## Crystals that contain mercury: formation energy and density

The table lists the formation energy and density of 15 crystals that contain mercury, which we calculate with PBEsol+D3 in SIESTA 5.4.2. Unlike the other columns, the mean atomic mass depends only on the formula.

```
crystal	structure	mean atomic mass (u)	formation energy (eV/atom)	density (g/cm³)
Ca2MgHgI2N2	Cmm2	73.4	-0.9368	4.86
Cu2HgSiS4	I-42m	60.5	-0.5015	5.39
Cd5HgSeS5	P31m	83.5	-0.6234	5.58
Cu2HgSiSe2S2	Fmm2	72.2	-0.3511	5.91
Cu2HgSiSe4	I-42m	84.0	-0.2111	6.30
AlIn3Hg2Te8	C2	128.1	-0.2848	6.47
In2HgSe4	I-4	106.6	-0.5010	6.49
Cd2HgTe2Se	I-4m2	126.6	-0.2730	6.59
Cd2HgTe3	Pm	134.7	-0.1989	6.67
ZnHgTeSe	Pmm2	118.1	-0.2204	6.93
CdHg2Te3	Cm	149.4	-0.1412	7.36
Hg5Se2S3	R3m	125.7	-0.2034	7.89
Hg2SeS	P3m1	128.1	-0.2213	7.91
Hg5TeSe4	I-4m2	144.6	-0.1715	8.04
HgTe	wurtzite	164.1	-0.0782	8.05
```

A higher density tends to go with a higher mean atomic mass in this set. One exception involves ZnHgTeSe and AlIn3Hg2Te8. The density of ZnHgTeSe is higher (6.93 g/cm³ against 6.47 g/cm³), but its mean atomic mass is lower (118.1 u against 128.1 u). Density divides mean atomic mass by volume per atom. For AlIn3Hg2Te8 the volume per atom is 32.886 Å³, for ZnHgTeSe it is 28.308 Å³, and this extra room makes AlIn3Hg2Te8 the less dense of the two even though its atoms are heavier. Hg5Se2S3 and Cd2HgTe3 likewise break the pattern. Hg5Se2S3 shows the higher density, 7.89 g/cm³ compared with 6.67 g/cm³, but its mean atomic mass is lower, at 125.7 u compared with 134.7 u for Cd2HgTe3. Cd2HgTe3 has heavier atoms than Hg5Se2S3, yet it is less dense. Each atom occupies 33.541 Å³ on average, compared with 26.466 Å³ in Hg5Se2S3, and this accounts for the difference. The density reaches its maximum for HgTe (8.05 g/cm³) and its minimum for Ca2MgHgI2N2 (4.86 g/cm³). The mean density reaches 5.87 g/cm³ among the 3 crystals that contain silicon and 6.90 g/cm³ among the rest.

Calculations of this kind do not show whether all of these crystals can be made, and some of them exist only on paper.